Here are the calculated effective electron mass, effective hole mass and minimum direct gap for 12 crystals of four elements, obtained with mBJ in VASP 6.6.1. These values rest on structures relaxed with PBE.

```
crystal,structure,electron mass (mₑ),hole mass (mₑ),minimum direct gap (eV)
Zn2WMoO8,I-4,1.944,3.48,3.8
MgZr2ZnO6,R3,1.645,2.29,5.4
SiGeSn2O8,Pmmm,0.277,2.12,2.5
LiCuHgI4,P222,0.370,1.80,1.0
LuAl2BiO6,R3,0.501,1.73,4.0
PbSbAsO6,P312,0.444,0.73,3.6
Sc2AlGaN4,Pmm2,0.935,0.57,2.8
Cd3TeSeS,Cm,0.185,0.41,1.2
TaPb2BiO6,Fm-3m,0.432,0.38,2.0
CdHg4Se4S,Imm2,0.053,0.14,0.4
Al2GaIn2Sb5,Cm,0.057,0.13,0.8
AlGa2InSb4,Pm,0.039,0.09,0.3
```

Of the crystals in the table, Zn2WMoO8 has the largest effective hole mass, 3.48 mₑ, and AlGa2InSb4 the smallest effective hole mass, 0.09 mₑ. Crystals with a larger effective hole mass mostly have a larger minimum direct gap as well, though not without exceptions. Compare LiCuHgI4 with Sc2AlGaN4: effective hole mass 1.80 mₑ against 0.57 mₑ, minimum direct gap 1.0 eV against 2.8 eV. The effective hole mass of LiCuHgI4 is larger, and still its minimum direct gap is smaller. For the 6 crystals that contain oxygen, the effective hole mass averages 1.79 mₑ. The remaining crystals average 0.52 mₑ.